Given below are formation energies of 6 crystals of three elements, as calculated with r2SCAN+rVV10 using the unnamed code. Mean atomic masses are taken from the formulas, not from the calculations.

| crystal | structure | mean atomic mass (u) | formation energy (eV/atom) |
|---|---|---|---|
| Na2CrO4 | Cmcm | 23.1 | -2.09 |
| Na2MoO4 | spinel | 29.4 | -2.26 |
| ZnWO4 | P2/c | 52.2 | -2.18 |
| PbZrO3 | Pm-3m | 69.3 | -2.71 |
| PbZrO3 | Amm2 | 69.3 | -2.75 |
| LiInTe2 | chalcopyrite | 94.2 | -0.74 |

In this table, the mean atomic mass does not follow the formation energy in any clear way.